Table of change in volume per atom, maximum gap near the Fermi level and distance to the site's neighbours for point defects in crystals that contain aluminium

In the table I have put together the change in volume per atom, maximum gap near the Fermi level and distance to the site's neighbours of 9 point defects in crystals that contain aluminium. I calculated every value myself in the unnamed code at the r2SCAN+rVV10 level.

| crystal | crystal structure | defect | change in volume (%) | max. gap near the Fermi level (eV) | mean distance to neighbours (Å) |
|---|---|---|---|---|---|
| AlGa2In3N6 | P3m1 | Sn-doped, cell of 36 atoms | 1.82 | 0.284 | 2.0981 |
| ScAlInN3 | P-3m1 | Pb-doped, cell of 48 atoms | 1.80 | 0.534 | 2.3511 |
| Al2InSbAs2 | P3m1 | 25% Se | -1.33 | 0.536 | 2.6640 |
| ScAlN2 | P-3m1 | Sn-doped, cell of 48 atoms | 0.17 | 0.817 | 2.1861 |
| Al8SbAs7 | C2 | Ga-doped, cell of 32 atoms | -0.08 | 1.576 | 2.4934 |
| Al3InAs3P | Pm | Ga-doped, cell of 32 atoms | -0.04 | 1.679 | 2.4377 |
| AlGa3P4 | P-43m | Sn-doped, cell of 32 atoms | 1.31 | 1.682 | 2.5170 |
| Al4CdP4Se | R3m | S-doped, cell of 40 atoms | -0.62 | 1.896 | 2.4772 |
| LaAlO3 | R-3c | As-doped, cell of 40 atoms | 3.58 | 2.744 | 2.0648 |

In general I found that a larger change in volume per atom goes together with a smaller distance to the site's neighbours, but not in every case. An example that breaks the pattern is Sn-doped AlGa3P4 compared with Ga-doped Al3InAs3P. Its change in volume per atom (1.31 %) is larger than that of Ga-doped Al3InAs3P (-0.04 %), and still its distance to the site's neighbours (2.5170 Å) is larger than the 2.4377 Å of Ga-doped Al3InAs3P. I found the largest change in volume per atom for As-doped LaAlO3, at 3.58 %, while the smallest belongs to Al2InSbAs2 with 25% Se, at -1.33 %. The mean change in volume per atom is -0.48 % among the 3 crystals that contain arsenic and 1.34 % among those that do not.